The table below lists the Poisson's ratio and minimum optical phonon frequency of 11 crystals that contain boron. All values were calculated with MACE-MPA-0 using MACE.

```
crystal,Poisson's ratio,min. optical phonon at Γ (cm⁻¹)
GaInB2N4 (P2/m),0.3402,92.18
Ga3InB4O12 (R32),0.3155,86.63
MnCo2B (Pnma),0.2687,111.78
CoNi3B2 (C2),0.3172,123.39
GaCu2BS4 (I-42m),0.3265,87.06
Fe5CoNi2B8 (Pm),0.2786,123.57
TaNbB2 (R-3m),0.2279,163.04
MgB2 (P6/mmm),0.2146,327.75
AlB2SbP2 (P3m1),0.3046,89.74
MgZrB2O6 (R-3),0.2666,150.61
B5Sb2AsP2 (R3m),0.3173,58.18
```

In general, a higher minimum optical phonon frequency is accompanied by a lower Poisson's ratio, although the relation is not strict. Comparison of GaInB2N4 with Ga3InB4O12 shows a departure from this pattern. The minimum optical phonon frequency of GaInB2N4 is higher (92.18 cm⁻¹ compared with 86.63 cm⁻¹), whereas its Poisson's ratio is higher (0.3402 compared with 0.3155). The values of the minimum optical phonon frequency extend from 58.18 cm⁻¹, obtained for B5Sb2AsP2, up to 327.75 cm⁻¹, obtained for MgB2.